The table lists the formation energy and Debye temperature of 7 crystals of four elements. All values were calculated with revPBE+D3(BJ) in CP2K 2026.2.

| crystal | structure | formation energy (eV/atom) | elastic Debye temperature (K) |
|---|---|---|---|
| SrHgPBr | Pmm2 | -0.904 | 145.99 |
| Zn2Hg2SeS3 | P3m1 | -0.486 | 196.94 |
| Cd2HgSe2S | I-4m2 | -0.460 | 156.53 |
| Mg2GeSnO6 | R3 | -2.001 | 617.63 |
| Cd3Hg2SeS4 | R3m | -0.495 | 162.82 |
| Si3Ge2PbC2 | P3m1 | 0.566 | 382.31 |
| Cd2HgTe2Se | I-4m2 | -0.348 | 140.25 |

The formation energy does not follow the Debye temperature in any clear way here.